For 11 films that contain oxygen, the surface energy and mean nearest-neighbour distance given here were computed at the SevenNet-l3i5+D3(BJ) level using SevenNet.

| crystal | crystal structure | film | surface energy (J/m²) | mean nearest-neighbour distance (Å) |
|---|---|---|---|---|
| TiO2(101) | I4_1/amd | 3.5 Å | 0.646 | 1.8418 |
| CuScO2(11-20) | P6_3/mmc | 6.4 Å | 1.255 | 1.8778 |
| ScAlO3(11-20) | R3m | 11.2 Å | 1.638 | 1.8783 |
| InCuO2(11-20) | P6_3/mmc | 8.3 Å | 1.044 | 1.9093 |
| LiTaO3(11-20) | R3c | 7.7 Å | 1.588 | 1.9140 |
| MgZn3O4(010) | Cm | 4.9 Å | 1.334 | 1.9209 |
| ScTaO4(100) | I-4m2 | 3.9 Å | 0.882 | 1.9428 |
| Mg4ZnO5(100) | C2/m | 8.6 Å | 3.288 | 1.9822 |
| MgO(110) | rock salt | 9.0 Å | 2.624 | 2.0464 |
| Ba2LaNbO6(010) | C2/m | 12.3 Å | 1.165 | 2.1783 |
| LaClO(100) | P4/nmm | 4.1 Å | 0.611 | 2.5065 |

The largest mean nearest-neighbour distance in the table belongs to LaClO(100) (2.5065 Å), and the smallest to TiO2(101) (1.8418 Å). No clear relation between the surface energy and the mean nearest-neighbour distance is apparent in this table.